The following table holds 7 crystals that contain titanium. For each of them the mean nearest-neighbour distance, minimum direct gap and density were calculated with PBE+U, and the program used was SIESTA.

```
crystal     structure  mean nearest-neighbour distance (Å)  minimum direct gap (eV)  density (g/cm³)
ZrHf2TiSe8      P-42m                                 2.63                     0.42            6.609
Ti2SnPbO6       Fm-3m                                 2.16                     1.84            6.782
TiSi2SnO8        Immm                                 1.86                     2.05            4.868
Ba2CaTi3O9       Cmm2                                 2.12                     2.38            5.164
HfTiPb2O6         R3m                                 2.13                     2.72            8.940
ZrTiO4          I-4m2                                 2.01                     2.82            4.212
ZrTiO4           P2/c                                 1.99                     2.91            4.222
```

Of all the crystals in the table, ZrHf2TiSe8 has the largest mean nearest-neighbour distance, 2.63 Å, and TiSi2SnO8 the smallest, 1.86 Å. On the whole, the density is higher where the mean nearest-neighbour distance is larger, although this is a tendency and not a strict rule. ZrHf2TiSe8 and HfTiPb2O6 go against this. Although ZrHf2TiSe8 has the larger mean nearest-neighbour distance of the two (2.63 Å and 2.13 Å), its density of 6.609 g/cm³ is lower than the 8.940 g/cm³ of HfTiPb2O6. The mean nearest-neighbour distance hardly differs between Ti2SnPbO6 (2.16 Å) and HfTiPb2O6 (2.13 Å). Their densities, however, are quite different, 6.782 g/cm³ against 8.940 g/cm³. Keep in mind that such calculations cannot show whether every one of these crystals can be made, and some are known only on paper.